### Elastic constant C44, shear modulus, band gap and elastic constant C13 of crystals of space group R3m that contain nitrogen

For 10 crystals of space group R3m that contain nitrogen, elastic constant C44, shear modulus, band gap and elastic constant C13 were calculated with LDA in SIESTA, and the table gives the results.

| crystal | C44 (GPa) | shear modulus (GPa) | band gap (eV) | C13 (GPa) |
|---|---|---|---|---|
| ZrMoCN | 201 | 175.8 | 0.000 | 203.96 |
| AlBAsN | 74 | 108.8 | 0.238 | 49.38 |
| ZnGeN2 | 72 | 79.8 | 0.000 | 89.58 |
| InBPN | 56 | 78.9 | 0.162 | 64.72 |
| Al2PN | 51 | 50.2 | 0.000 | 68.39 |
| CdSiN2 | 49 | 61.1 | 0.000 | 105.89 |
| InBSbN | 34 | 50.2 | 0.000 | 42.14 |
| Hf2BrN2Cl | 11 | 27.9 | 1.832 | 19.80 |
| Zr2BrN2Cl | 11 | 27.3 | 1.496 | 19.42 |
| BN | 8 | 102.7 | 3.824 | -3.03 |

Elastic constant C13 and band gap tend to move in opposite directions in this table. An exception is InBPN. Its elastic constant C13, 64.72 GPa, is higher than that of InBSbN, 42.14 GPa, but its band gap, 0.162 eV, is larger than the 0.000 eV of InBSbN.